This entry collects 9 crystals that contain tellurium. For each one I list the bulk modulus and density, calculated in the unnamed plane-wave code at the PBE+D3(BJ) level.

| crystal | bulk modulus (GPa) | density (g/cm³) |
|---|---|---|
| Sn4TeSeS6 (Pm) | 29.2 | 4.99 |
| Sn2TeSeS2 (P3m1) | 32.4 | 5.56 |
| GaInTe2 (R3m) | 24.9 | 5.65 |
| Te7Se5 (P1) | 33.5 | 6.18 |
| ZnCdTeSe (Pmm2) | 27.5 | 6.25 |
| Sc2InBiTe6 (Pm) | 35.3 | 6.46 |
| Cu2TeS (P4mm) | 45.1 | 6.50 |
| Te11Se (C2) | 33.9 | 6.51 |
| In2Te3 (R-3m) | 42.8 | 6.78 |

The bulk modulus of Cu2TeS, 45.1 GPa, is the highest bulk modulus here, while that of GaInTe2, 24.9 GPa, is the lowest bulk modulus. I see a tendency for the density to be higher where the bulk modulus is higher. One exception is Sn4TeSeS6: its bulk modulus is higher than that of GaInTe2 (29.2 GPa against 24.9 GPa), yet its density is lower (4.99 g/cm³ against 5.65 g/cm³). Sn2TeSeS2 and ZnCdTeSe also go against the trend. Sn2TeSeS2 has the higher bulk modulus of the two (32.4 GPa against 27.5 GPa), but its density is lower than that of ZnCdTeSe (5.56 g/cm³ against 6.25 g/cm³).